The table lists the density, formation energy, density of states near the Fermi level and volume per atom of 7 crystals of space group P-62m that contain nitrogen, calculated with PBE in VASP 6.6.1.

```
crystal  density (g/cm³)  formation energy (eV/atom)  DOS within 0.2 eV of the Fermi level (states/eV per atom)  volume per atom (Å³)
ZrTa2N3            11.48                     −1.2625                                                      0.247                11.938
NbN                 7.69                     −1.1871                                                      0.147                11.537
TaN                14.02                     −1.1778                                                      0.098                11.548
Ta2MoN3            12.19                     −0.9034                                                      0.580                11.351
Ta2WN3             14.28                     −0.8516                                                      0.500                11.394
Ta2RuN3            12.47                     −0.7183                                                      0.429                11.206
MoN                 8.36                     −0.2262                                                      0.875                10.917
```

- The volume per atom is largest for ZrTa2N3 (11.938 Å³) and smallest for MoN (10.917 Å³).
- Volume per atom and formation energy mostly move in opposite directions here.
- One exception: TaN has a larger volume per atom than NbN (11.548 Å³ against 11.537 Å³), while its formation energy is higher (−1.1778 eV/atom against −1.1871 eV/atom).